Calculated values of the bulk modulus, mean nearest-neighbour distance and density follow for 12 crystals of space group I4_1md. The method is PBEsol, and the program is the unnamed code. Unlike the other columns, the mean atomic mass is fixed by the chemical formula.

\begin{tabular}{lrrrr}
\hline
crystal & bulk modulus (GPa) & mean nearest-neighbour distance (Å) & mean atomic mass (u) & density (g/cm³) \\
\hline
TiWN & 269.62 & 2.0672 & 81.9 & 11.60 \\
TaP & 220.01 & 2.5105 & 106.0 & 11.39 \\
IrWO4 & 275.91 & 1.9620 & 73.3 & 11.10 \\
LaIrGe & 117.29 & 2.6590 & 134.6 & 10.12 \\
IrRuO4 & 293.16 & 1.9428 & 59.5 & 9.52 \\
InIrO4 & 209.19 & 1.9539 & 61.8 & 8.80 \\
NbAs & 176.84 & 2.6027 & 83.9 & 8.13 \\
AlIrO4 & 251.64 & 1.8867 & 47.2 & 8.06 \\
TiMoN & 195.88 & 2.0374 & 52.6 & 7.40 \\
MoSnO4 & 216.94 & 2.0177 & 46.4 & 6.57 \\
LaAlGe & 78.82 & 2.7259 & 79.5 & 5.79 \\
VSiO4 & 274.15 & 1.7784 & 23.8 & 4.53 \\
\hline
\end{tabular}

The largest mean nearest-neighbour distance belongs to LaAlGe (2.7259 Å), the smallest mean nearest-neighbour distance to VSiO4 (1.7784 Å). The mean atomic mass and the mean nearest-neighbour distance tend to rise together. Compare TaP with LaAlGe: the mean atomic mass is 106.0 u and 79.5 u, so TaP has the higher mean atomic mass. The mean nearest-neighbour distance of TaP (2.5105 Å) is nevertheless smaller than that of LaAlGe (2.7259 Å).